Below are minimum direct gaps of 8 crystals of two elements, calculated with DD-RSH-CAM using the unnamed plane-wave code. Geometries come from an earlier relaxation with r2SCAN. Mean atomic masses are from the formulas, not from the runs.

| crystal | structure | minimum direct gap (eV) | mean atomic mass (u) |
|---|---|---|---|
| GaSe | Pnnm | 2.6 | 74.3 |
| CdS | R3m | 2.7 | 72.2 |
| ZnS | P6_3mc | 4.1 | 48.7 |
| SiC | P6_3mc | 4.4 | 20.0 |
| PbF3 | Fm-3m | 6.0 | 66.0 |
| SrO2 | Cmcm | 7.6 | 39.9 |
| GeO2 | P3_121 | 8.0 | 34.9 |
| SiO2 | P3_221 | 11.2 | 20.0 |

A higher mean atomic mass usually goes with a smaller minimum direct gap. SrO2 breaks the pattern relative to SiC, with a higher mean atomic mass (39.9 u vs 20.0 u) but a larger minimum direct gap (7.6 eV vs 4.4 eV). For the 3 entries that contain oxygen, the minimum direct gap averages 8.9 eV. The remaining ones average 4.0 eV.